Computed surface energy, density of states near the Fermi level and work function for films with (110) faces that contain gold

For 14 films with (110) faces that contain gold, surface energy, density of states near the Fermi level and work function were calculated with PBE, using GPAW. The results are tabulated below.

<table>
<tr><th>crystal</th><th>crystal structure</th><th>film</th><th>surface energy (J/m²)</th><th>DOS within 0.2 eV of the Fermi level (states/eV per atom)</th><th>work function (eV)</th></tr>
<tr><td>NiAu2Pd(110)</td><td>P4/mmm</td><td>4.1 Å</td><td>1.2</td><td>1.30</td><td>5.30</td></tr>
<tr><td>AgAu(110)</td><td>P4/mmm</td><td>4.1 Å</td><td>0.9</td><td>0.34</td><td>4.84</td></tr>
<tr><td>Ni2AuSn(110)</td><td>Heusler</td><td>6.6 Å</td><td>1.0</td><td>0.76</td><td>4.76</td></tr>
<tr><td>MnAlAu2(110)</td><td>Heusler</td><td>6.8 Å</td><td>1.0</td><td>0.49</td><td>4.54</td></tr>
<tr><td>TiCoAuMo(110)</td><td>P4mm</td><td>9.0 Å</td><td>1.8</td><td>1.21</td><td>4.54</td></tr>
<tr><td>CoAu(110)</td><td>P4/mmm</td><td>3.9 Å</td><td>1.6</td><td>1.24</td><td>4.38</td></tr>
<tr><td>ZrMnInAu(110)</td><td>P4mm</td><td>4.9 Å</td><td>0.9</td><td>0.80</td><td>4.18</td></tr>
<tr><td>CdAuSb(110)</td><td>half-Heusler</td><td>4.7 Å</td><td>0.4</td><td>0.27</td><td>4.17</td></tr>
<tr><td>LuAuSn(110)</td><td>half-Heusler</td><td>9.4 Å</td><td>1.2</td><td>0.46</td><td>3.95</td></tr>
<tr><td>LuAu(110)</td><td>CsCl type</td><td>20.0 Å</td><td>1.1</td><td>0.57</td><td>3.61</td></tr>
<tr><td>LaMgAlAu(110)</td><td>F-43m</td><td>12.7 Å</td><td>0.8</td><td>0.58</td><td>3.46</td></tr>
<tr><td>YAu(110)</td><td>CsCl type</td><td>12.7 Å</td><td>1.0</td><td>0.73</td><td>3.31</td></tr>
<tr><td>CsNaAu2(110)</td><td>P4/mmm</td><td>8.3 Å</td><td>0.1</td><td>0.10</td><td>2.93</td></tr>
<tr><td>KNaAu2(110)</td><td>P4/mmm</td><td>5.3 Å</td><td>0.2</td><td>0.19</td><td>2.85</td></tr>
</table>

Crystals with a higher density of states near the Fermi level mostly have a higher surface energy as well. ZrMnInAu(110) and LuAuSn(110) go against this tendency. ZrMnInAu(110) has the higher density of states near the Fermi level (0.80 states/eV per atom against 0.46 states/eV per atom), yet its surface energy is lower: 0.9 J/m² against 1.2 J/m². Density of states near the Fermi level ranges from 0.10 states/eV per atom for CsNaAu2(110) to 1.30 states/eV per atom for NiAu2Pd(110).